For 13 crystals that contain arsenic, the minimum optical phonon frequency and shear modulus given below were calculated with PET-OMat-S using UPET.

```
crystal	min. optical phonon at Γ (cm⁻¹)	shear modulus (GPa)
Sn6SbAs3 (R-3m)	25	5
Ga4In4Sb5As3 (Pmm2)	28	24
In4Sb3As (P-43m)	35	19
SrCaAsI (Pmm2)	35	3
Al2BSbAs2 (P3m1)	56	32
AlGa2Sb2As (Imm2)	57	31
GaInAsP (Pmn2_1)	62	33
Al5GaAs3P3 (Cm)	63	43
Al2GaSb2As (Imm2)	64	31
ScVAlAs (Pm)	77	46
AlGa2AsP2 (I-4m2)	82	45
GaB3SbAs3 (R3m)	112	68
NbMnAs2 (P-3m1)	168	71
```

Among the crystals listed, NbMnAs2 has the highest minimum optical phonon frequency, at 168 cm⁻¹, and Sn6SbAs3 the lowest minimum optical phonon frequency, at 25 cm⁻¹. In most pairs of crystals, the one whose shear modulus is higher also has the higher minimum optical phonon frequency. Take GaInAsP and Al2GaSb2As. The shear modulus of GaInAsP is higher, 33 GPa against 31 GPa, but its minimum optical phonon frequency, 62 cm⁻¹, is lower than that of Al2GaSb2As, 64 cm⁻¹.